Calculations with optB88-vdW in CP2K 2026.2 gave the band gap and effective hole mass of 6 crystals that contain selenium shown in the table. Mean atomic mass is derived from the formula, not from the calculations.

```
crystal	band gap (eV)	hole mass (mₑ)	mean atomic mass (u)
W2Mo2TeSe7 (Pm)	0.87	1.047	103
Ge4PbTe2Se3 (R3m)	0.61	0.342	99
WMo3Se8 (Pmm2)	0.90	0.968	92
TaCu3Se4 (P-43m)	1.58	0.638	86
MoSe2 (R3m)	0.91	0.987	85
MgZnSe2 (R3m)	1.39	0.298	62
```

Of all entries, TaCu3Se4 has the largest band gap, at 1.58 eV, and Ge4PbTe2Se3 the smallest, at 0.61 eV. Crystals with a higher mean atomic mass tend to have a smaller band gap. The tendency does not hold for W2Mo2TeSe7 compared with Ge4PbTe2Se3. Although W2Mo2TeSe7 has the higher mean atomic mass (103 u, against 99 u for Ge4PbTe2Se3), its band gap of 0.87 eV is larger than the 0.61 eV of Ge4PbTe2Se3. Similar mean atomic mass does not imply similar band gap: TaCu3Se4 has 86 u and 1.58 eV, MoSe2 has 85 u and 0.91 eV. Mean band gap: 0.89 eV for the 3 crystals that contain molybdenum, 1.19 eV for the rest.